Minimum direct gap and mean nearest-neighbour distance computed for films that contain nitrogen

For 11 films that contain nitrogen, minimum direct gap and mean nearest-neighbour distance were calculated with PBE using CP2K. The results are given below.

```json
[
  {"crystal": "AlBN2(11-20)", "crystal structure": "P3m1", "film": "7.1 Å", "minimum direct gap (eV)": 2.6, "mean nearest-neighbour distance (Å)": 1.597},
  {"crystal": "Si2GeN4(010)", "crystal structure": "P2_1/m", "film": "7.4 Å", "minimum direct gap (eV)": 0.8, "mean nearest-neighbour distance (Å)": 1.716},
  {"crystal": "Ge2N2O(110)", "crystal structure": "–", "film": "9 Å, N at the surface", "minimum direct gap (eV)": 1.9, "mean nearest-neighbour distance (Å)": 1.788},
  {"crystal": "AlN(10-10)", "crystal structure": "wurtzite", "film": "16.3 Å", "minimum direct gap (eV)": 2.9, "mean nearest-neighbour distance (Å)": 1.863},
  {"crystal": "Al2Ga5In3N10(11-20)", "crystal structure": "–", "film": "8 Å, Al at the surface", "minimum direct gap (eV)": 1.0, "mean nearest-neighbour distance (Å)": 1.927},
  {"crystal": "TaNO(010)", "crystal structure": "P2_1/c", "film": "7.6 Å", "minimum direct gap (eV)": 0.8, "mean nearest-neighbour distance (Å)": 1.959},
  {"crystal": "AlIn2N3(110)", "crystal structure": "–", "film": "11 Å, Al at the surface", "minimum direct gap (eV)": 0.5, "mean nearest-neighbour distance (Å)": 2.022},
  {"crystal": "Ga2AsN(11-20)", "crystal structure": "R3m", "film": "5.4 Å", "minimum direct gap (eV)": 0.7, "mean nearest-neighbour distance (Å)": 2.073},
  {"crystal": "Sc2AlN3(001)", "crystal structure": "Immm", "film": "18.3 Å", "minimum direct gap (eV)": 0.8, "mean nearest-neighbour distance (Å)": 2.107},
  {"crystal": "InN(10-10)", "crystal structure": "wurtzite", "film": "9.2 Å", "minimum direct gap (eV)": 0.4, "mean nearest-neighbour distance (Å)": 2.130},
  {"crystal": "ScN(001)", "crystal structure": "rock salt", "film": "6.8 Å", "minimum direct gap (eV)": 0.2, "mean nearest-neighbour distance (Å)": 2.201}
]
```

The largest value of minimum direct gap is found for AlN(10-10), the smallest for ScN(001). The two values are 2.9 eV and 0.2 eV. On the whole, minimum direct gap decreases as mean nearest-neighbour distance increases. Entries with a larger mean nearest-neighbour distance mostly show a smaller minimum direct gap.

The tendency does not hold for AlN(10-10) compared with Si2GeN4(010). Although the mean nearest-neighbour distance of AlN(10-10) is larger (1.863 Å against 1.716 Å), its minimum direct gap, 2.9 eV, is larger than the 0.8 eV of Si2GeN4(010). The comparison of Sc2AlN3(001) with AlIn2N3(110) gives a further deviation. Although the mean nearest-neighbour distance of Sc2AlN3(001) is larger (2.107 Å against 2.022 Å), the minimum direct gap of Sc2AlN3(001) is larger (0.8 eV against 0.5 eV).